This table covers 6 crystals of space group P-3m1 that contain selenium. For each it gives density and lattice parameter c, as calculated with OFR2 using VASP.

<table>
<tr><th>crystal</th><th>density (g/cm³)</th><th>c (Å)</th></tr>
<tr><td>HgPb2SeS2</td><td>8.5</td><td>9.9780</td></tr>
<tr><td>La2Se3</td><td>5.9</td><td>7.2998</td></tr>
<tr><td>MgPb2SeS2</td><td>6.8</td><td>10.1361</td></tr>
<tr><td>Sr2CaSe3</td><td>4.4</td><td>10.5588</td></tr>
<tr><td>CdPb2SeS2</td><td>7.6</td><td>10.0775</td></tr>
<tr><td>Ba3CaRu2Se9</td><td>5.8</td><td>8.5404</td></tr>
</table>

In this table, the lattice parameter c does not clearly track the density. The mean lattice parameter c is 10.0639 Å for the 3 crystals that contain lead and 8.7997 Å for the rest.